Calculations with PBE in GPAW supply the surface energy, work function, density of states near the Fermi level and mean nearest-neighbour distance of 6 films that contain aluminium, and the table collects the results.

| crystal | crystal structure | film | surface energy (J/m²) | work function (eV) | DOS within 0.2 eV of the Fermi level (states/eV per atom) | mean nearest-neighbour distance (Å) |
|---|---|---|---|---|---|---|
| Ba2AlAs(010) | Amm2 | 10.2 Å | 0.60 | 2.75 | 0.901 | 3.0077 |
| VAl3(100) | I4/mmm | 9.4 Å | 1.89 | 4.40 | 0.644 | 2.6596 |
| Al2Co(001) | P2/m | 6.3 Å | 1.64 | 4.41 | 0.608 | 2.5244 |
| TiTaAl3Ag(010) | Amm2 | 8.0 Å | 1.68 | 4.05 | 0.583 | 2.7496 |
| Al4CuIr(100) | I422 | 6.1 Å | 1.48 | 4.33 | 0.401 | 2.4768 |
| BaAl2P2(11-20) | P6_3/mmc | 6.0 Å | 0.70 | 3.30 | 0.167 | 2.5076 |

Crystals with a larger mean nearest-neighbour distance tend to have a higher density of states near the Fermi level as well, although this is a tendency rather than a strict rule. TiTaAl3Ag(010) and VAl3(100) run against this tendency. TiTaAl3Ag(010) has the larger mean nearest-neighbour distance (2.7496 Å against 2.6596 Å), while its density of states near the Fermi level of 0.583 states/eV per atom is lower than the 0.644 states/eV per atom of VAl3(100). Ba2AlAs(010) stands out with a mean nearest-neighbour distance of 3.0077 Å, the largest in the table, while the mean nearest-neighbour distance of Al4CuIr(100), at 2.4768 Å, is the smallest.